The following values are calculated, not measured: mean nearest-neighbour distance and density for 11 crystals that contain niobium, obtained with rev-vdW-DF2 in VASP.

```
crystal,structure,mean nearest-neighbour distance (Å),density (g/cm³)
Nb2WMo3Se6S6,P-62m,2.49,6.250
NbWS4,P-3m1,2.44,6.021
NbMo3Te6Se2,Cm,2.65,7.372
Ta3NbSe8,Imm2,2.60,7.895
HfNbTe2Se2,P2/m,2.70,7.404
NbSe2,P-6m2,2.61,6.440
NbW3S8,Imm2,2.42,6.851
NbPb2BiO6,Pmm2,2.09,7.943
Nb2WMoSe8,Imm2,2.57,7.152
TaNbMo2Se8,Pmm2,2.57,7.146
NbMoTeSe3,P3m1,2.61,6.874
```

The largest mean nearest-neighbour distance in the table belongs to HfNbTe2Se2 (2.70 Å), and the smallest to NbPb2BiO6 (2.09 Å). I see no clear relation between the density and the mean nearest-neighbour distance in this table.